This page collects calculated formation energy and volume per atom for 14 crystals that contain zirconium. The calculations used PBE as implemented in VASP. Only the mean atomic mass is not a calculated value. It is derived from the formula.

| crystal | structure | mean atomic mass (u) | formation energy (eV/atom) | volume per atom (Å³) |
|---|---|---|---|---|
| ZrHf2GeO8 | P-42m | 54 | -3.047 | 10.89 |
| Zr2HfO6 | Immm | 51 | -3.418 | 11.07 |
| ZrHfB2 | P4/mmm | 73 | -0.400 | 14.43 |
| BaSrZrSnO6 | Pmm2 | 53 | -2.748 | 14.56 |
| BaZrO3 | Imma | 55 | -3.295 | 15.20 |
| ZrAlCo | Amm2 | 59 | -0.489 | 15.51 |
| Zr2TiPdSi4 | Pm | 56 | -0.630 | 16.77 |
| Zr3V2Si3 | Cmcm | 57 | -0.726 | 16.99 |
| ZrCu | CsCl type | 77 | -0.113 | 17.52 |
| ZrTiGe2 | Pmma | 71 | -0.516 | 17.90 |
| ZrHfAlCu | F-43m | 90 | 0.198 | 18.39 |
| Zr6Co7Sn16 | Fm-3m | 99 | -0.062 | 19.73 |
| Dy3Zr7Cr3As3 | P-62m | 94 | -0.284 | 21.34 |
| ZrSeS | Imma | 67 | -1.444 | 25.32 |

The mean atomic mass mostly follows the formation energy. A crystal whose formation energy is higher usually also has a higher mean atomic mass. Compare BaSrZrSnO6 and BaZrO3: the formation energy of BaSrZrSnO6 is higher (-2.748 eV/atom against -3.295 eV/atom), while its mean atomic mass of 53 u is lower than the 55 u of BaZrO3.